Here are the ionisation energy and band gap of 12 films with (100) faces. None of these values is taken from experiment: each comes from my own PBE calculation in CP2K. I did not relax the structures again, as this had been done beforehand with PBEsol.

| crystal | crystal structure | film | ionisation energy (eV) | band gap (eV) |
|---|---|---|---|---|
| YSc4N5(100) | C2/m | 13.9 Å | 3.8 | 0.270 |
| AgBiTeO(100) | P4/nmm | 8.1 Å | 4.1 | 0.343 |
| GaIn2As3(100) | Imm2 | 6.3 Å | 4.9 | 0.351 |
| Ga3Sb2As(100) | I-4m2 | 8.5 Å | 4.5 | 0.455 |
| MgZn3Hg2O6(100) | C2 | 10.1 Å | 5.9 | 0.787 |
| Si5C(100) | Imm2 | 3.5 Å | 5.2 | 0.892 |
| Ga2InAs2P(100) | I-4m2 | 8.1 Å | 4.9 | 0.898 |
| BiVO4(100) | P4/nbm | 11.2 Å | 7.2 | 1.661 |
| TiO2(100) | Pbcn | 11.3 Å | 7.7 | 2.453 |
| AlInO3(100) | C2/m | 6.3 Å | 6.8 | 2.646 |
| BaHCl(100) | P4/nmm | 10.9 Å | 4.6 | 3.377 |
| ZrO2(100) | Pca2_1 | 5.3 Å | 7.4 | 3.801 |

In this table ZrO2(100) has the largest band gap, 3.801 eV, and YSc4N5(100) the smallest, 0.270 eV. Crystals with a larger band gap mostly have a higher ionisation energy as well. I note an exception in BaHCl(100) and MgZn3Hg2O6(100): BaHCl(100) has the larger band gap (3.377 eV, against 0.787 eV for MgZn3Hg2O6(100)), while its ionisation energy of 4.6 eV is lower than the 5.9 eV of MgZn3Hg2O6(100).